Calculated lattice parameter a and formation energy for crystals of space group P6_3/mcm that contain cobalt

The rows hold 10 crystals of space group P6_3/mcm that contain cobalt. Their lattice parameter a and formation energy are calculated values, obtained with PBE in VASP. The mean atomic masses need no calculation. The formulas fix them.

```
crystal,mean atomic mass (u),a (Å),formation energy (eV/atom)
Al2Co6Hg3,92,6.65,0.28
Co5Ge3C,58,6.76,-0.02
Ti3Co2Si3,43,7.06,-0.66
V5CoAs3,60,7.50,-0.30
Ti5CoSn3,73,8.24,-0.37
Zr5Ga3Co,80,8.40,-0.47
Zr5Al3Co,66,8.51,-0.35
Hf5CoSn3,145,8.61,-0.40
Y5CoSn3,96,9.09,-0.65
La3Dy2CoPb3,158,9.54,-0.47
```

Crystals with a higher mean atomic mass tend to have a larger lattice parameter a. Exceptions exist. Take Al2Co6Hg3: its mean atomic mass, 92 u, is higher than that of V5CoAs3, 60 u. Yet its lattice parameter a, 6.65 Å, is smaller than that of V5CoAs3, 7.50 Å. Averaged over the 3 crystals that contain tin, the lattice parameter a is 8.65 Å. Over all other crystals it is 7.77 Å. La3Dy2CoPb3 has the largest lattice parameter a in the table, 9.54 Å. Al2Co6Hg3 has the smallest lattice parameter a, 6.65 Å.